### Formation energy and volume per atom of crystals that contain molybdenum

The table lists formation energy and volume per atom for 11 crystals that contain molybdenum, calculated with TPSS in VASP.

\begin{tabular}{lrrr}
\hline
crystal & structure & formation energy (eV/atom) & volume per atom (Å³) \\
\hline
HfMoN2F2 & P-4m2 & -1.5291 & 11.05 \\
HfMoN2 & P-3m1 & -0.9192 & 10.95 \\
TaMoN2 & Pmm2 & -0.7738 & 10.56 \\
TiVIrMo & F-43m & -0.5340 & 14.41 \\
Ti3MoSi4 & Pmmm & -0.4857 & 14.22 \\
MoN & P6\_3mc & -0.4465 & 10.12 \\
NbMoN & P3m1 & -0.4168 & 13.11 \\
WMoN2 & P-3m1 & -0.3285 & 10.16 \\
TiIrWMo & F-43m & -0.3135 & 15.18 \\
W2MoN3 & P-62c & -0.2050 & 10.22 \\
NiMo3 & Cu3Au type & 0.1155 & 14.32 \\
\hline
\end{tabular}

The volume per atom is largest for TiIrWMo, at 15.18 Å³, and smallest for MoN, at 10.12 Å³. The volume per atom varies without clear regard to the formation energy. The 7 crystals that contain nitrogen have a mean volume per atom of 10.88 Å³, the others one of 14.53 Å³.